### Computed lattice parameter a, density and Young's modulus across crystals with the Heusler structure that contain osmium

Here are 6 crystals with the Heusler structure that contain osmium, with their lattice parameter a, density and Young's modulus as calculated with PET-OMat-S using UPET.

```
crystal  a (Å)  density (g/cm³)  Young's modulus (GPa)
Al2RhOs  6.018            10.58                 305.69
Ta2OsW   6.425            18.43                 327.02
FeOs2Sn  6.258            15.04                 207.18
AlOs2W   6.169            16.73                 173.71
Ta2OsMo  6.409            16.35                 320.14
Ta2VOs   6.338            15.73                 248.80
```

Where the lattice parameter a is larger, the Young's modulus is mostly higher too. FeOs2Sn and Al2RhOs go against this tendency. FeOs2Sn has the larger lattice parameter a (6.258 Å against 6.018 Å), yet its Young's modulus is lower than that of Al2RhOs: 207.18 GPa compared with 305.69 GPa. Ta2OsW tops the list for Young's modulus with 327.02 GPa, while AlOs2W comes last with 173.71 GPa.